For 8 sheets that contain sulfur, the table gives the ionisation energy, minimum direct gap and electron affinity as calculated with LDA in Quantum ESPRESSO 7.5. Structural relaxation had been carried out separately, with PBE+D3(BJ).

```
crystal                   form  ionisation energy (eV)  minimum direct gap (eV)  electron affinity (eV)
MgAl2S4           single layer                     5.5                      2.1                     3.6
WS2         parallel, S over S                     5.8                      1.9                     4.2
GaS                   2 layers                     6.2                      2.0                     4.3
ZnPS3                 3 layers                     6.2                      2.2                     4.3
WMoS4                 4 layers                     5.4                      1.5                     4.5
InS                   4 layers                     6.1                      0.9                     5.2
ZrSeS    turned 180°, S over S                     6.0                      1.1                     5.5
HfS2                  5 layers                     6.4                      1.7                     5.5
```

As a tendency, crystals whose electron affinity is larger have a smaller minimum direct gap. An exception is ZnPS3: its electron affinity is larger than that of WS2 (4.3 eV against 4.2 eV), yet its minimum direct gap is larger (2.2 eV against 1.9 eV).